# Crystals that contain tellurium: density and mean nearest-neighbour distance

I calculated the density and mean nearest-neighbour distance of 18 crystals that contain tellurium with r2SCAN in the unnamed code, and the results are in the table below. The mean atomic mass is given by the formula alone, so it is not a calculated result.

```
crystal,structure,density (g/cm³),mean atomic mass (u),mean nearest-neighbour distance (Å)
ZnPb3Te4,P-43m,5.84,149.67,2.8600
Pb4TeSe3,Pm-3m,8.00,149.16,3.1398
AuTe2I,Pmma,7.52,144.77,2.8922
Tl2CuAgTe4,I-4,6.79,136.32,2.6848
BaTe,rock salt,4.99,132.47,3.5315
GaIn3Te4,Cmmm,6.58,115.57,3.0692
GeTe,zinc blende,4.41,100.11,2.9042
MgCdTe2,P-6m2,5.93,97.98,3.0063
Na3TlTe3,Pm-3m,4.44,93.74,3.1304
Cd6TeSe3S2,P2,6.02,91.92,2.6303
Li2YSbTe4,P2/m,5.27,91.87,3.0587
GeSn4Te2S3,R3m,5.51,89.88,2.8391
AlAgTeSe,I2_12_12_1,5.14,85.36,2.5392
Zn5Te2Se3,R3m,5.43,81.90,2.4891
MgTe,wurtzite,3.73,75.95,2.7991
Zn4TeSe2S,Amm2,5.15,72.39,2.4192
WTeO6,R-3,6.95,50.93,1.8993
Li8Te3O,Pm-3m,3.38,37.86,2.4210
```

Looking down the columns, the crystals with the higher mean atomic mass usually also have the larger mean nearest-neighbour distance. Compare Tl2CuAgTe4 and Li2YSbTe4: the mean atomic mass is higher for Tl2CuAgTe4 (136.32 u, against 91.87 u), but the mean nearest-neighbour distance is smaller (2.6848 Å, against 3.0587 Å). The mean nearest-neighbour distance ranges from 1.8993 Å for WTeO6 to 3.5315 Å for BaTe.